### Calculated values of volume per atom, density and minimum optical phonon frequency, crystals of three elements

Below are the volume per atom, density and minimum optical phonon frequency of 11 crystals of three elements. All values come from MACE-MPA-0 calculations run in MACE.

| crystal | structure | volume per atom (Å³) | density (g/cm³) | min. optical phonon at Γ (cm⁻¹) |
|---|---|---|---|---|
| K6CO | P-6m2 | 31.250 | 1.74 | -154.66 |
| Rb4SeS4 | P-43m | 35.840 | 2.83 | 30.68 |
| Cu2PS4 | I-42m | 19.564 | 3.47 | 88.29 |
| FeBO3 | R-3c | 9.301 | 4.09 | 189.41 |
| Al4CuRu | P4/mmm | 16.598 | 4.54 | 113.02 |
| Al4BiSb3 | Pmm2 | 30.667 | 4.62 | 52.54 |
| BaSrO4 | I422 | 15.630 | 5.12 | 102.59 |
| LaSbO3 | P2_1/m | 17.087 | 6.00 | -81.21 |
| Cu5AgSn2 | Pm | 15.282 | 9.01 | 45.62 |
| Ni2AgSn | Pmm2 | 14.970 | 9.54 | 68.79 |
| PtIrO4 | Cmmm | 11.213 | 11.14 | 64.74 |

- The volume per atom ranges from 9.301 Å³ for FeBO3 to 35.840 Å³ for Rb4SeS4.
- The volume per atom mostly decreases as the density increases, with some exceptions.
- The tendency does not hold for LaSbO3 and FeBO3. Although LaSbO3 has a higher density (6.00 g/cm³ against 4.09 g/cm³), its volume per atom is larger (17.087 Å³ against 9.301 Å³).
- The mean atomic mass explains why LaSbO3 is the denser of the two despite its larger volume per atom: 61.73 u for LaSbO3, compared with 22.93 u for FeBO3.
- For Al4CuRu and Al4BiSb3, the density hardly differs (4.54 g/cm³ against 4.62 g/cm³), whereas the volume per atom differs markedly (16.598 Å³ against 30.667 Å³).

Negative phonon frequencies in the table correspond to imaginary modes. They mark the structure as unstable in the form considered here.